Sheets that contain selenium, calculated electron affinity and ionisation energy

The table below lists the electron affinity and ionisation energy of 11 sheets that contain selenium, all calculated with HSE06@PBE in GPAW. These runs used structures relaxed previously with PBE+D3(BJ).

```
crystal           form  electron affinity (eV)  ionisation energy (eV)
GeSn2Se6      2 layers                   5.315                    6.22
Bi4Se3S3  single layer                   4.935                    6.40
Bi4Se5S   single layer                   4.819                    6.23
ZrHfSe3S  single layer                   4.729                    6.09
ZrHf2Se6      2 layers                   4.723                    5.89
GaIn3Se4      2 layers                   4.254                    6.01
GaIn2Se3      2 layers                   4.201                    5.94
Sb2Se3        4 layers                   4.047                    5.28
AlAuSe2       2 layers                   4.011                    5.22
InSe          4 layers                   3.935                    5.82
W2TeSe3       2 layers                   3.127                    4.62
```

- Where the electron affinity is larger, the ionisation energy is mostly higher as well, though not in every case.
- It does not hold for GeSn2Se6 against Bi4Se3S3: electron affinity 5.315 eV against 4.935 eV, but ionisation energy 6.22 eV against 6.40 eV, so the ionisation energy of GeSn2Se6 is lower.
- Mean electron affinity: 4.828 eV for the 3 crystals that contain sulfur, 4.202 eV for all the others.